# Results for crystals that contain oxygen: electronic permittivity and minimum direct gap

For 7 crystals that contain oxygen, electronic permittivity and minimum direct gap were calculated with PBE using Quantum ESPRESSO 7.5. The results are given below. Structures used here come from an earlier relaxation with PBEsol.

| crystal | electronic relative permittivity | minimum direct gap (eV) |
|---|---|---|
| AlPO4 (I-4) | 2.15 | 5.775 |
| CO2 (P4_12_12) | 3.26 | 6.800 |
| GaBO3 (R-3c) | 3.72 | 4.253 |
| SrHfO3 (P4mm) | 4.30 | 4.133 |
| ZrHfO4 (Cmmm) | 4.79 | 3.714 |
| La2O3 (P-3m1) | 4.79 | 3.986 |
| TiO2 (rutile) | 7.78 | 1.893 |

Minimum direct gap and electronic permittivity tend to move in opposite directions here. Crystals with a larger minimum direct gap mostly show a lower electronic permittivity. The tendency does not hold for CO2 compared with AlPO4. With minimum direct gap values of 6.800 eV and 5.775 eV, their electronic permittivities are 3.26 and 2.15, so the electronic permittivity of CO2 is higher. The highest electronic permittivity in the table belongs to TiO2 (7.78), the lowest to AlPO4 (2.15).